# On the defect formation energy and density of states near the Fermi level of point defects in crystals that contain niobium

Calculations with PBE+D3(BJ) in GPAW provide the defect formation energy and density of states near the Fermi level of the 11 point defects in crystals that contain niobium gathered in the table below.

| crystal | crystal structure | defect | defect formation energy (eV) | DOS within 0.4 eV of the Fermi level (states/eV per atom) |
|---|---|---|---|---|
| NbWTeS3 | P3m1 | W vacancy, cell of 23 atoms | 6.06 | 0.81 |
| NbW2MoSe8 | Pmm2 | W vacancy (site 2 of 2), cell of 23 atoms | 4.80 | 0.64 |
| NbWSeS3 | P3m1 | W vacancy, cell of 23 atoms | 5.26 | 0.63 |
| NbPBr | P-6m2 | Nb vacancy (next to 6 Br), −0.75% biaxial strain in the (0001) plane, cell of 23 atoms | 0.74 | 0.61 |
| TaNb3Se8 | P3m1 | Se interstitial, cell of 37 atoms | 1.44 | 0.58 |
| NbMoS4 | Pmma | Nb vacancy, cell of 23 atoms | 6.73 | 0.57 |
| NbPtSe3S | P3m1 | Se-on-S antisite, cell of 24 atoms | 0.38 | 0.45 |
| NbWSe2S2 | P3m1 | Se vacancy (next to 3 W), cell of 23 atoms | 3.40 | 0.45 |
| NbWTe2Se2 | P3m1 | Te vacancy (next to 3 Nb), cell of 23 atoms | 2.02 | 0.26 |
| NbW2MoS8 | P3m1 | W vacancy (site 1 of 2), cell of 35 atoms | 6.04 | 0.24 |
| NbMo3S8 | P-6m2 | S vacancy (site 4 of 4), cell of 35 atoms | 2.86 | 0.21 |

As far as this set of crystals is concerned, the density of states near the Fermi level gives no clear indication of the defect formation energy. A similar density of states near the Fermi level does not imply a similar defect formation energy, as the Se interstitial in TaNb3Se8 and the Nb vacancy in NbMoS4 show: their densities of states near the Fermi level of 0.58 states/eV per atom and 0.57 states/eV per atom nearly coincide, while their defect formation energies are 1.44 eV and 6.73 eV. The defect formation energies range from 0.38 eV for the Se-on-S antisite in NbPtSe3S up to 6.73 eV for the Nb vacancy in NbMoS4. All defects are taken to be neutral, with energies given for the exchange of atoms with the pure elements.